Table of transverse speed of sound and bulk modulus for crystals that contain tantalum

The table lists the transverse speed of sound and bulk modulus of 10 crystals that contain tantalum, calculated with LDA in SIESTA. The mean atomic mass is not a result of the calculations but follows directly from the formula.

| crystal | structure | transverse speed of sound (km/s) | bulk modulus (GPa) | mean atomic mass (u) |
|---|---|---|---|---|
| TaAu3S4 | P-43m | 1.56 | 43 | 112.51 |
| TaW | CsCl type | 2.21 | 281 | 182.39 |
| Ta3W5 | Pmmm | 2.51 | 297 | 182.76 |
| TaNiSi | half-Heusler | 2.90 | 220 | 89.24 |
| TaZn3 | Cu3Au type | 2.99 | 174 | 94.27 |
| TaCo6W | P-6m2 | 3.41 | 323 | 89.80 |
| LiTaO2 | P6_3/mmc | 3.55 | 180 | 54.97 |
| Ba2ZrTaO6 | Fm-3m | 3.64 | 192 | 64.28 |
| TaVN2 | P-3m1 | 4.48 | 366 | 64.98 |
| ZrTaC2 | P4/mmm | 4.52 | 304 | 74.05 |

The highest transverse speed of sound in the table belongs to ZrTaC2, the lowest transverse speed of sound to TaAu3S4. A higher mean atomic mass is, for the most part, accompanied by a lower transverse speed of sound. ZrTaC2 and LiTaO2 depart from this pattern. The mean atomic mass is higher for ZrTaC2 (74.05 u) than for LiTaO2 (54.97 u), yet the transverse speed of sound of ZrTaC2, at 4.52 km/s, is higher than the 3.55 km/s found for LiTaO2.